Crystals that contain nitrogen compared by basal-plane thermal expansion coefficient at 300 K and heat capacity at 300 K

We calculated the basal-plane thermal expansion coefficient at 300 K and heat capacity at 300 K for 7 crystals that contain nitrogen, using PET-OMAD-S in UPET 0.3.1, and collected the results in the table that follows. Keep in mind that the mean atomic mass is fixed by the formula and isn't calculated.

| crystal | structure | basal-plane thermal expansion coefficient at 300 K (×10⁻⁶/K) | isobaric heat capacity at 300 K (J/(K·mol of atoms)) | mean atomic mass (u) |
|---|---|---|---|---|
| GaInN2 | R-3m | 17.27 | 21.6 | 53 |
| ZrMoN2 | P-6m2 | 14.57 | 19.9 | 54 |
| TaN | WC type | 5.96 | 19.3 | 97 |
| Sc3AlN4 | I4/mmm | 15.21 | 19.2 | 27 |
| Sc2AlN3 | P-3m1 | 7.94 | 18.5 | 26 |
| AlBSbN | R3m | 2.47 | 18.2 | 43 |
| B2PN | P-4m2 | 5.41 | 13.3 | 17 |

The basal-plane thermal expansion coefficient at 300 K and the heat capacity at 300 K go the same way on the whole, in that the larger the one, the higher the other, as a rule rather than without fail. An exception is Sc3AlN4: its basal-plane thermal expansion coefficient at 300 K is larger than that of ZrMoN2 (15.21 ×10⁻⁶/K against 14.57 ×10⁻⁶/K), yet its heat capacity at 300 K is lower (19.2 J/(K·mol of atoms) against 19.9 J/(K·mol of atoms)). Of all the crystals here, the heat capacity at 300 K is highest for GaInN2 (21.6 J/(K·mol of atoms)) and lowest for B2PN (13.3 J/(K·mol of atoms)).